Each row gives one of 15 crystals that contain lanthanum. The columns hold the formation energy and mean nearest-neighbour distance, as calculated with PBE in VASP 6.6.1.

```
crystal            structure  formation energy (eV/atom)  mean nearest-neighbour distance (Å)
La3ScO6                 Amm2                     −3.4518                               2.2576
KLaZr2O6                Pmm2                     −3.2214                               2.1929
LaNbO4                  P2/c                     −3.1921                               2.0029
LaTaVO6                 P312                     −2.9273                               2.0125
La2TiRuO6                R-3                     −2.7796                               2.0722
LaGaO3      cubic perovskite                     −2.6173                               2.1204
LaScRu2O6                 R3                     −2.0899                               2.0887
LaGa2BiO6             P4/mmm                     −1.9690                               2.1140
Ba2LaNi3O7              Pmmm                     −1.8636                               2.1222
LaAuO2                 P-6m2                     −1.7469                               2.3931
LaSbTe                P4/nmm                     −1.2775                               3.2142
LaGaSe3                 R-3c                     −1.1034                               2.6803
LaAl7Au3                R-3c                     −0.5393                               2.6742
LaSn2Pb               P4/mmm                     −0.5276                               3.4436
LaCuPb              P6_3/mmc                     −0.4206                               2.9415
```

Of all entries, LaCuPb shows the highest formation energy (−0.4206 eV/atom). The lowest formation energy belongs to La3ScO6 (−3.4518 eV/atom). Crystals with a larger mean nearest-neighbour distance mostly have a higher formation energy as well. The tendency has exceptions. Compare La3ScO6 with LaScRu2O6. The mean nearest-neighbour distance of La3ScO6 is larger, at 2.2576 Å versus 2.0887 Å. Its formation energy, at −3.4518 eV/atom versus −2.0899 eV/atom, is lower all the same. KLaZr2O6 and La2TiRuO6 form a further exception. KLaZr2O6 has the larger mean nearest-neighbour distance, 2.1929 Å against 2.0722 Å, yet its formation energy is lower, −3.2214 eV/atom against −2.7796 eV/atom. Averaged over the 10 crystals that contain oxygen, the formation energy is −2.5859 eV/atom. Averaged over all others, it is −0.7737 eV/atom.